A table of minimum direct gaps for crystals of space group P6_3mc

The table below lists the calculated minimum direct gaps of 10 crystals of space group P6_3mc, obtained with PBEsol in GPAW 26.7.0. Keep in mind where the structures come from. They were relaxed earlier with PBE. A note on the mass column. No calculation is needed for it. It comes from the chemical formula alone.

```
crystal   minimum direct gap (eV)  mean atomic mass (u)
MgHgSe2                     0.219                 95.71
HfSi2C3                     0.897                 45.12
SnSiO4                      2.754                 35.13
MgZn2O3                     1.236                 33.84
ZnCdTe2                     0.530                108.25
ZnPbTe2                     0.865                131.94
ZrSiO4                      5.006                 30.55
GeSiC2                      3.171                 31.18
Ba3GaPO7                    3.272                 52.06
SiGeO4                      4.066                 27.45
```

Now compare mean atomic mass and minimum direct gap. Crystals with a higher mean atomic mass mostly have a smaller minimum direct gap. This is a tendency, not a strict rule. The trend does not hold for every pair. Compare Ba3GaPO7 with MgZn2O3. The mean atomic mass of Ba3GaPO7 is 52.06 u, that of MgZn2O3 is 33.84 u. But the minimum direct gap of Ba3GaPO7 is larger, at 3.272 eV against 1.236 eV.